**Crystals of space group I4/m that contain oxygen and their volume per atom, formation energy, effective electron mass and band gap**

The table lists the volume per atom, formation energy, effective electron mass and band gap of 7 crystals of space group I4/m that contain oxygen. All values were calculated with PBE in SIESTA.

```
crystal    volume per atom (Å³)  formation energy (eV/atom)  electron mass (mₑ)  band gap (eV)
Ca2TiSnO6                12.311                     −2.7736                 0.6           2.79
Li4SnO4                  11.772                     −1.7376                 0.5           1.36
Sr2CaMoO6                14.140                     −2.7955                 1.0           2.18
La2ScAlO6                12.311                     −3.4317                 0.7           3.53
MgMoPb2O6                13.098                     −1.8685                 1.0           1.51
Sr2ZrHfO6                14.118                     −3.4446                 0.7           3.74
TiSnPb2O6                13.346                     −1.9243                 0.4           2.02
```

Li4SnO4 has the highest formation energy in the table, −1.7376 eV/atom. Sr2ZrHfO6 has the lowest, −3.4446 eV/atom. There is an inverse trend between the formation energy and the band gap. Crystals with a higher formation energy mostly show a smaller band gap. Ca2TiSnO6 and Sr2CaMoO6 break the pattern. The formation energy is −2.7736 eV/atom for Ca2TiSnO6 and −2.7955 eV/atom for Sr2CaMoO6. The band gap is 2.79 eV for Ca2TiSnO6 and 2.18 eV for Sr2CaMoO6, so that of Ca2TiSnO6 is larger. We can split the table in two. The 3 crystals that contain tin average −2.1452 eV/atom in formation energy. The others average −2.8851 eV/atom.